Calculated lattice parameter a and maximum atomic spin moment of 8 crystals of space group P2 are given below. Method: PBEsol. Program: SIESTA.

| crystal | a (Å) | max. spin moment of an atom (μB) |
|---|---|---|
| LaTiTaNbO8 | 5.017 | 0.612 |
| HfTiV2O8 | 5.383 | 1.022 |
| Hf2TiVO8 | 5.451 | 0.935 |
| HfTiVMoO8 | 5.462 | 1.379 |
| HfTiMo2O8 | 5.546 | 1.463 |
| Hf2TiMoO8 | 5.552 | 1.370 |
| Hf2TiNbO8 | 5.561 | 0.390 |
| Hf2TiTaO8 | 5.571 | 0.621 |

Lattice parameter a ranges from 5.017 Å for LaTiTaNbO8 to 5.571 Å for Hf2TiTaO8. In this table, lattice parameter a does not follow maximum atomic spin moment in any clear way. Lattice parameter a increases at every step down the group in the series Hf2TiVO8 5.451 Å, Hf2TiNbO8 5.561 Å, Hf2TiTaO8 5.571 Å.